# Mean nearest-neighbour distance and bulk modulus across crystals that contain indium

This brief covers 16 crystals that contain indium. The mean nearest-neighbour distance and bulk modulus in the table come from my PBEsol calculations in VASP.

| crystal | mean nearest-neighbour distance (Å) | bulk modulus (GPa) |
|---|---|---|
| GdIn3 (Cu3Au type) | 3.240 | 61.31 |
| GaInAs2 (P4/mmm) | 2.782 | 75.86 |
| GaIn2Sb3 (I-4m2) | 2.746 | 45.13 |
| In2Cu (antifluorite) | 2.712 | 70.81 |
| ScInS2 (R-3m) | 2.700 | 54.46 |
| In3As2P (Imm2) | 2.578 | 59.03 |
| In4AsP3 (Pm) | 2.554 | 63.64 |
| GaIn4As3P2 (R3m) | 2.543 | 60.81 |
| Ga2In3P5 (Imm2) | 2.415 | 72.81 |
| Cs2NaInF6 (Fm-3m) | 2.330 | 38.84 |
| YInO3 (R32) | 2.177 | 156.60 |
| InN (wurtzite) | 2.157 | 135.09 |
| InBAsP (Pmn2_1) | 2.125 | 89.87 |
| GaIn2N3 (I-4m2) | 2.063 | 149.09 |
| ScAlIn2N4 (Pm) | 2.001 | 150.51 |
| InCu3Rh2O6 (C2/m) | 1.888 | 165.34 |

The largest mean nearest-neighbour distance in the table belongs to GdIn3, at 3.240 Å, and the smallest to InCu3Rh2O6, at 1.888 Å. The mean nearest-neighbour distance and the bulk modulus tend to move in opposite directions in this table. I note an exception in GaInAs2 and Cs2NaInF6. The mean nearest-neighbour distance is 2.782 Å for GaInAs2 and 2.330 Å for Cs2NaInF6, and the bulk modulus is 75.86 GPa and 38.84 GPa, so the bulk modulus of GaInAs2 is higher.